Calculated formation energy and mean nearest-neighbour distance of crystals that contain nitrogen

Below you will find 10 crystals that contain nitrogen. Their formation energy and mean nearest-neighbour distance were computed with PBE in VASP.

| crystal | structure | formation energy (eV/atom) | mean nearest-neighbour distance (Å) |
|---|---|---|---|
| Zr2HfCN2 | Imm2 | −1.54 | 2.2934 |
| Sc4AlInN6 | Pmmm | −1.33 | 2.2096 |
| Ta5NbN6 | Imm2 | −1.18 | 2.0952 |
| Na2NCl | P-6m2 | −0.84 | 2.3871 |
| K2Na2Pb2PN3 | Fmm2 | 0.40 | 2.5064 |
| Sc2InBN4 | P3m1 | −0.67 | 1.9171 |
| YSc4AlN6 | C2/m | −1.65 | 2.2182 |
| Sc5AlN6 | C2/m | −1.74 | 2.2022 |
| InBN2 | P-6m2 | 1.09 | 1.9578 |
| Zr3Si3N8 | Imm2 | −1.00 | 1.8095 |

Among these crystals, InBN2 has the highest formation energy (1.09 eV/atom) and Sc5AlN6 the lowest (−1.74 eV/atom). Knowing the formation energy of one of these crystals tells you little about its mean nearest-neighbour distance. Taking only the 3 crystals that contain aluminium, the mean formation energy comes to −1.57 eV/atom. The rest of the table gives −0.53 eV/atom.